## Band gaps of crystals that contain strontium from calculation

For 13 crystals that contain strontium I calculated the band gaps with rSCAN, running the calculations in GPAW 26.7.0. The results are in the table that follows. All structures come from an earlier relaxation with r2SCAN. The mean atomic mass is not a result of the calculations. It follows from the formula.

| crystal | band gap (eV) | mean atomic mass (u) |
|---|---|---|
| RbSrCO3F (P-6m2) | 4.8 | 36.01 |
| Sr2ZrHfO6 (P4mm) | 4.1 | 54.09 |
| SrCaTiSnO6 (Pmmm) | 3.3 | 39.03 |
| Sr2TiSnO6 (P4/mmm) | 3.3 | 43.78 |
| SrAgCO3F (P-6m2) | 2.3 | 39.21 |
| SrTiAl2O6 (R32) | 2.1 | 28.54 |
| SrCu2O2 (I4_1/amd) | 2.1 | 49.34 |
| SrGaGeH (P3m1) | 0.9 | 57.75 |
| SrGaSiH (P3m1) | 0.7 | 46.61 |
| SrGeO3 (cubic perovskite) | 0.7 | 41.65 |
| SrGeSe3 (cubic perovskite) | 0.0 | 79.43 |
| SrBi2Se6 (P-31m) | 0.0 | 108.82 |
| SrLaAuSi3 (Amm2) | 0.0 | 84.63 |

The mean band gap is 2.8 eV for the 8 crystals that contain oxygen and 0.3 eV for all other crystals here. On the whole, the mean atomic mass is lower where the band gap is larger, though not in every case. Compare Sr2ZrHfO6 with SrTiAl2O6. Although Sr2ZrHfO6 has the larger band gap, 4.1 eV against 2.1 eV, its mean atomic mass of 54.09 u is higher than that of SrTiAl2O6, 28.54 u. Another case I want to point out involves SrCu2O2 and SrGeO3. I obtain a band gap of 2.1 eV for SrCu2O2 and 0.7 eV for SrGeO3, so SrCu2O2 has the larger band gap. The mean atomic mass of SrCu2O2, however, is higher, with 49.34 u for SrCu2O2 against 41.65 u for SrGeO3.